Crystals of space group Pmc2_1: computed band gaps

We calculated the band gaps of 8 crystals of space group Pmc2_1. The method was HSE06@PBE, and the program was GPAW 26.7.0. The results are in the table. We did not relax the structures here. That had been done earlier with rev-vdW-DF2. The mean atomic mass in the table followed directly from each formula.

\begin{tabular}{lrr}
\hline
crystal & band gap (eV) & mean atomic mass (u) \\
\hline
MoCl2O2 & 3.43 & 40 \\
GeSnTeS & 0.58 & 88 \\
Ge4Se3S & 1.24 & 70 \\
WMoO6 & 2.95 & 47 \\
WMoTe3S & 1.01 & 116 \\
WCl2O2 & 3.27 & 57 \\
WO2F2 & 3.70 & 51 \\
GePbS2 & 1.58 & 86 \\
\hline
\end{tabular}

The band gap was largest for WO2F2 (3.70 eV) and smallest for GeSnTeS (0.58 eV). A larger band gap generally went with a lower mean atomic mass. This was a tendency, not a strict rule. The tendency failed for WMoTe3S and GeSnTeS. WMoTe3S had a larger band gap (1.01 eV against 0.58 eV). But its mean atomic mass of 116 u was higher than the 88 u of GeSnTeS. The 4 crystals that contain sulfur had a mean band gap of 1.10 eV. The others averaged 3.34 eV.